Results for point defects in crystals that contain nitrogen: defect formation energy and maximum gap near the Fermi level

Calculations with PBE in VASP 6.6.1 gave the defect formation energy and maximum gap near the Fermi level of 13 point defects in crystals that contain nitrogen, which are listed in the table.

| crystal | crystal structure | defect | defect formation energy (eV) | max. gap near the Fermi level (eV) |
|---|---|---|---|---|
| CaCN2 | R-3m | O interstitial, cell of 33 atoms | 0.6 | 2.712 |
| Mg2SiSnN4 | I-4 | Si-on-Sn antisite, cell of 32 atoms | -2.8 | 2.152 |
| Si2GeN4 | Imma | Si vacancy (4-fold site), cell of 27 atoms | 9.0 | 1.522 |
| ScAl3Ga2N6 | C2/m | Sc-on-Ga antisite, cell of 36 atoms | -3.6 | 2.419 |
| Sc2AlInN4 | Cm | Sc-on-Al antisite, cell of 32 atoms | -1.8 | 1.246 |
| ScAlN2 | C2/m | Sc vacancy, +1% biaxial strain in the (11-20) plane, cell of 35 atoms | 8.2 | 1.120 |
| Ca6SbAsN2 | Fm-3m | O interstitial, cell of 31 atoms | -2.5 | 0.282 |
| AlGaIn2N4 | Pm | Al-on-Ga antisite, cell of 32 atoms | -1.9 | 0.901 |
| AlN | wurtzite | Al-on-N antisite, cell of 36 atoms | 8.6 | 1.714 |
| Li16Nb2N8O | R-3 | Li vacancy (next to 6 Li and 4 N), cell of 26 atoms | 2.7 | 3.422 |
| Al2Ga3InN6 | P3m1 | N vacancy (site 1 of 6), cell of 35 atoms | 3.4 | 1.077 |
| AlIn2N3 | Cmc2_1 | N vacancy (next to 2 Al), cell of 23 atoms | 2.8 | 1.153 |
| YSc2N3 | C2/m | Li interstitial, cell of 25 atoms | 2.4 | 0.233 |

Across the table, the maximum gap near the Fermi level ranged from 0.233 eV for the Li interstitial in YSc2N3 to 3.422 eV for the Li vacancy in Li16Nb2N8O. In this set, the maximum gap near the Fermi level did not follow the defect formation energy in any clear way.

Only neutral defects were considered, and the pure elements served as the reservoirs for exchanged atoms.